### Computed maximum atomic spin moment, Fermi velocity and lattice parameter c for a set of crystals of the WC type

For 6 crystals of the WC type, the maximum atomic spin moment, Fermi velocity and lattice parameter c were calculated with optB86b-vdW in VASP 6.6.1 and are given in the table.

```
crystal,max. spin moment of an atom (μB),mean Fermi velocity (×10⁵ m/s),c (Å)
CoPt,1.9,3.6,4.231
CoAg,1.8,3.0,4.521
CoCu,1.6,3.0,4.203
ZnCo,1.3,2.5,4.126
MgCo,1.3,2.4,4.232
CdCo,1.5,2.3,4.449
```

Fermi velocity ranges from 2.3 ×10⁵ m/s for CdCo to 3.6 ×10⁵ m/s for CoPt. On the whole, sorting by maximum atomic spin moment also sorts by Fermi velocity, with some departures. CdCo and ZnCo do not fit. The maximum atomic spin moment is larger for CdCo (1.5 μB against 1.3 μB), while the Fermi velocity of CdCo is lower (2.3 ×10⁵ m/s against 2.5 ×10⁵ m/s).